We calculated the Fermi velocities of 14 crystals with the Heusler structure with LDA, using Quantum ESPRESSO, and list them in the following table. Crystal structures were taken from earlier PBEsol relaxations. The listed mean atomic mass derives from composition alone, not from the calculations.

```
crystal  mean atomic mass (u)  mean Fermi velocity (×10⁵ m/s)
Au2PtSn                 176.9                           7.599
MgNi2Sn                  65.1                           6.713
CuPt2Pb                 165.2                           6.729
Al2CoIr                  76.3                           3.643
MnPt2Sb                 141.7                           5.459
HfBe2Co                  63.9                           4.332
MnNi2Sb                  73.5                           4.522
GaFe2Au                  94.6                           3.041
GaFe2Co                  60.1                           2.372
Mn2ReSi                  81.0                           2.683
Mn2MoSi                  58.5                           2.340
MnPd2Sb                  97.4                           5.210
MnAlFe2                  48.4                           1.103
CuHgPt2                 163.6                           7.666
```

The mean atomic mass is usually higher where the Fermi velocity is higher. Exceptions exist. One is MgNi2Sn, whose Fermi velocity of 6.713 ×10⁵ m/s is higher than the 3.041 ×10⁵ m/s of GaFe2Au, while its mean atomic mass of 65.1 u is lower than the 94.6 u of GaFe2Au. In the series MnNi2Sb 4.522 ×10⁵ m/s, MnPd2Sb 5.210 ×10⁵ m/s, MnPt2Sb 5.459 ×10⁵ m/s, one element moves down its group, and the Fermi velocity increases with every step.